Results for crystals of four elements: density and effective electron mass

Below are 14 crystals of four elements with their density and effective electron mass. All values were calculated with LDA in CP2K 2026.2.

| crystal | structure | density (g/cm³) | electron mass (mₑ) |
|---|---|---|---|
| Sc2Al2GaP5 | Imm2 | 2.826 | 0.82 |
| Na4SeSO8 | F222 | 3.114 | 0.68 |
| AlGaAsP | R3m | 3.998 | 0.12 |
| GaB2PN2 | P3m1 | 4.376 | 0.40 |
| Al2Ag2SeS3 | C2 | 4.418 | 0.18 |
| Sc3InSe3S3 | R3m | 4.442 | 0.55 |
| ScAl2InN4 | Pm | 4.621 | 0.28 |
| Al3InSb2As2 | Pm | 4.624 | 0.15 |
| Al2BBiO6 | C2 | 5.282 | 0.88 |
| MgAg2GeSe4 | I-4 | 5.292 | 0.06 |
| ZnAlGaO4 | R3m | 5.294 | 0.28 |
| AlGaCdTe4 | I-4 | 5.521 | 0.47 |
| Y2GaBN4 | Pm | 5.716 | 0.99 |
| YSc2InN4 | I-4m2 | 6.013 | 0.26 |

- Of all the crystals here, YSc2InN4 has the highest density (6.013 g/cm³) and Sc2Al2GaP5 the lowest (2.826 g/cm³).
- There is no obvious link between the effective electron mass and the density here.
- If you take the 3 crystals that contain phosphorus, their mean density comes to 3.733 g/cm³, against 4.940 g/cm³ for the remainder.